**Crystals of space group P4/nmm that contain nitrogen: mean nearest-neighbour distance, maximum zone-centre phonon frequency without LO shift and minimum optical phonon frequency**

The 9 crystals of space group P4/nmm that contain nitrogen in the table come with their mean nearest-neighbour distance, maximum zone-centre phonon frequency without LO shift and minimum optical phonon frequency. These are MACE-MPA-0 results from MACE.

| crystal | mean nearest-neighbour distance (Å) | max. phonon at Γ, no LO shift (cm⁻¹) | min. optical phonon at Γ (cm⁻¹) |
|---|---|---|---|
| YAlN2 | 1.97 | 796.99 | −320.75 |
| HfGeN2 | 2.15 | 524.02 | −210.77 |
| HfMoN2 | 2.15 | 538.67 | −62.98 |
| CrWN | 2.00 | 456.10 | 54.68 |
| TaMoN | 2.15 | 380.34 | 63.83 |
| TiTaN | 2.13 | 473.63 | 64.55 |
| TaNbN | 2.19 | 486.38 | 67.34 |
| ScInN2 | 2.24 | 588.66 | 103.07 |
| YScN2 | 2.27 | 590.34 | 104.40 |

Where the mean nearest-neighbour distance is larger, the minimum optical phonon frequency is usually higher too. HfGeN2 and CrWN go against this tendency. HfGeN2 has the larger mean nearest-neighbour distance (2.15 Å against 2.00 Å), but its minimum optical phonon frequency is lower (−210.77 cm⁻¹ against 54.68 cm⁻¹). The mean nearest-neighbour distance ranges from 1.97 Å for YAlN2 to 2.27 Å for YScN2. In this table, imaginary phonon frequencies are listed as negative numbers. Any such entry shows that the structure is unstable as given.